## Computed band gap and effective electron mass of selected crystals of space group P4/mmm that contain oxygen

Below are the band gap and effective electron mass of 10 crystals of space group P4/mmm that contain oxygen. The values are results of PBEsol calculations carried out with VASP.

| crystal | band gap (eV) | electron mass (mₑ) |
|---|---|---|
| La8Te3SO8 | 1.94 | 0.836 |
| Sr2Zr3SnO9 | 2.76 | 0.873 |
| Ti2SnPb3O9 | 1.72 | 0.684 |
| Cs2BaV4O12 | 2.71 | 2.259 |
| SrZrTeO2 | 1.47 | 0.274 |
| CsScNb2O7 | 1.00 | 0.459 |
| InPb2SbO6 | 0.43 | 0.306 |
| KYZr2O6 | 2.66 | 0.509 |
| KYHf2O6 | 3.02 | 0.505 |
| Li2NbSbO6 | 1.17 | 0.269 |

There is a tendency for the band gap to be larger in crystals whose effective electron mass is larger. La8Te3SO8 has a larger effective electron mass than KYHf2O6 (0.836 mₑ against 0.505 mₑ), but its band gap is smaller (1.94 eV against 3.02 eV). CsScNb2O7 and SrZrTeO2 form another exception. Although CsScNb2O7 has a larger effective electron mass than SrZrTeO2 (0.459 mₑ and 0.274 mₑ), the band gap of CsScNb2O7 (1.00 eV) is smaller than that of SrZrTeO2 (1.47 eV).

It is known that PBEsol usually gives band gaps below the measured ones.